## A table of crystals that contain lithium with their density of states near the Fermi level, minimum optical phonon frequency and Fermi velocity

The table below lists the density of states near the Fermi level, minimum optical phonon frequency and Fermi velocity of 10 crystals that contain lithium, as calculated with PBEsol in VASP 6.6.1. The column of mean atomic masses is derived from the formulas and not from the calculations.

| crystal | structure | DOS within 0.2 eV of the Fermi level (states/eV per atom) | min. optical phonon at Γ (cm⁻¹) | mean atomic mass (u) | mean Fermi velocity (×10⁵ m/s) |
|---|---|---|---|---|---|
| LiHg3 | Cu3Au type | 0.32 | 40 | 152 | 11.750 |
| LiCdPd2 | Heusler | 0.19 | 130 | 83 | 10.125 |
| LiAl2Ni | Heusler | 0.25 | 220 | 30 | 9.372 |
| LiPd2Sn | Heusler | 0.40 | 120 | 85 | 8.640 |
| Li2CuBi | Heusler | 0.34 | 51 | 72 | 7.417 |
| Li3Mg | Fm-3m | 0.54 | 223 | 11 | 7.337 |
| Li2ZnIr | F-43m | 0.31 | 168 | 68 | 6.050 |
| Li2HgBi | F-43m | 0.58 | 62 | 106 | 5.228 |
| LiRh | WC type | 0.75 | 183 | 55 | 4.442 |
| Li3Ti | Cu3Au type | 1.80 | 164 | 17 | 1.183 |

Of the crystals in the table, Li3Mg has the highest minimum optical phonon frequency, at 223 cm⁻¹, and LiHg3 the lowest, at 40 cm⁻¹. On the whole, crystals with a higher minimum optical phonon frequency have a lower mean atomic mass. The tendency does not hold in every case. Compare LiPd2Sn and Li2CuBi: the former has the higher minimum optical phonon frequency (120 cm⁻¹ against 51 cm⁻¹), but its mean atomic mass is higher (85 u against 72 u).